Crystals that contain magnesium: Debye temperature, bulk modulus, density and volume per atom

This page collects calculated Debye temperature, bulk modulus, density and volume per atom for 10 crystals that contain magnesium. The calculations were carried out in MACE 0.3.16 at the MACE-MPA-0 level.

```
crystal             elastic Debye temperature (K)  bulk modulus (GPa)  density (g/cm³)  volume per atom (Å³)
Mg2ZrHfO6 (P4/mmm)                            469               177.8             4.99                13.778
Mg4Zn3O7 (C2/m)                               659               160.8             4.86                 9.884
MgZn2O3 (P3m1)                                441               125.3             4.56                12.320
MgCu7O8 (Pm)                                  262               116.8             5.31                11.671
Mg3Hg5O8 (Pm)                                 209                86.1             7.90                15.815
Mg6ZnCdS8 (P-1)                               438                70.8             3.34                18.049
MgCu2GeSe2S2 (C2)                             270                61.6             4.31                21.505
MgCdCu4Si2Se8 (Pm)                            238                56.8             4.89                22.919
MgSnS3 (Cm)                                   287                48.8             3.51                22.658
Li2MgHg (P4/mmm)                              203                29.6             5.30                18.716
```

The highest Debye temperature in the table is found for Mg4Zn3O7 (659 K), the lowest for Li2MgHg (203 K). A tendency can be seen for the Debye temperature to be higher in crystals whose bulk modulus is higher. An exception is found for Mg3Hg5O8 and MgSnS3: the bulk modulus of Mg3Hg5O8 is higher (86.1 GPa against 48.8 GPa), yet its Debye temperature is lower (209 K against 287 K). The tendency is also broken by MgCu7O8 and Mg6ZnCdS8. With 116.8 GPa, the bulk modulus of MgCu7O8 is higher than the 70.8 GPa of Mg6ZnCdS8, whereas its Debye temperature of 262 K is lower than the 438 K of Mg6ZnCdS8. The mean Debye temperature is 513 K for the 3 crystals that contain zinc and 277 K for all others.